Ionisation energy, surface energy and band gap of films with (110) faces that contain arsenic, calculated values

The table below lists the ionisation energy, surface energy and band gap of 10 films with (110) faces that contain arsenic. I calculated all values with PBEsol in GPAW 26.7.0.

| crystal | crystal structure | film | ionisation energy (eV) | surface energy (J/m²) | band gap (eV) |
|---|---|---|---|---|---|
| AlGaInAs3(110) | C222_1 | 16.5 Å | 4.74 | 1.1 | 0.37 |
| AlAs(110) | zinc blende | 4.0 Å | 5.66 | 0.7 | 1.85 |
| YAsO4(110) | I4_1/amd | 7.5 Å | 7.60 | 0.9 | 3.47 |
| CdSnAs2(110) | I-42d | 4.3 Å | 5.29 | 0.5 | 1.06 |
| BAs(110) | zinc blende | 13.5 Å | 5.11 | 1.7 | 0.24 |
| GaB2As3(110) | Cmc2_1 | 10.7 Å | 4.85 | 0.9 | 0.78 |
| Ga3AsP2(110) | Cmc2_1 | 7.6 Å | 5.37 | 0.7 | 1.67 |
| LiAsSe2(110) | C2/m | 10.8 Å | 5.10 | 0.2 | 0.49 |
| MgGeAs2(110) | I-42d | 8.4 Å | 5.20 | 0.7 | 0.82 |
| CaYAsS(110) | P4/mmm | 11.4 Å | 3.99 | 0.7 | 0.26 |

I find the highest ionisation energy for YAsO4(110) (7.60 eV) and the lowest for CaYAsS(110) (3.99 eV). Crystals with a larger band gap mostly have a higher ionisation energy as well. The tendency does not hold for AlGaInAs3(110) and BAs(110): although the band gap of AlGaInAs3(110) (0.37 eV) is larger than that of BAs(110) (0.24 eV), the ionisation energy of AlGaInAs3(110) (4.74 eV) is lower than that of BAs(110) (5.11 eV).